# Crystals that contain gallium: minimum direct gaps

Using ABINIT with LDA, minimum direct gaps were computed for 14 crystals that contain gallium, and these values make up the table below. All geometries come from an earlier relaxation with PBEsol. The mean atomic mass is not a calculated result: it follows directly from the formula.

| crystal | structure | mean atomic mass (u) | minimum direct gap (eV) |
|---|---|---|---|
| Ga2AsP | P3m1 | 61.34 | 0.75 |
| GaAlN2 | P3m1 | 31.18 | 2.82 |
| AlGaSbP | Pmm2 | 62.36 | 0.28 |
| Ga3AsP2 | P3m1 | 57.67 | 1.05 |
| GaInP2 | R3m | 61.62 | 0.55 |
| Ga2InB2N5 | I-4m2 | 34.59 | 1.71 |
| GaF3 | R-3c | 31.68 | 4.88 |
| Y2GaN3 | P3m1 | 48.26 | 1.44 |
| Al2GaN3 | I-4m2 | 27.62 | 3.26 |
| VGaO4 | P-42_1m | 30.78 | 0.87 |
| GaAlAs2 | P-4m2 | 61.64 | 0.87 |
| Sc2GaN3 | I4/mmm | 33.61 | 0.37 |
| YGa2N3 | Immm | 45.06 | 0.99 |
| Al4GaBN6 | P3m1 | 22.71 | 3.64 |

The minimum direct gap ranges from 0.28 eV for AlGaSbP up to 4.88 eV for GaF3. If the rows are compared pairwise, the one with the larger minimum direct gap usually has the lower mean atomic mass. Compare Ga3AsP2 with Sc2GaN3. With 1.05 eV against 0.37 eV, Ga3AsP2 has the larger minimum direct gap, and still its mean atomic mass is higher: 57.67 u against 33.61 u. The 4 crystals that contain phosphorus have a mean minimum direct gap of 0.66 eV. The others average 2.08 eV.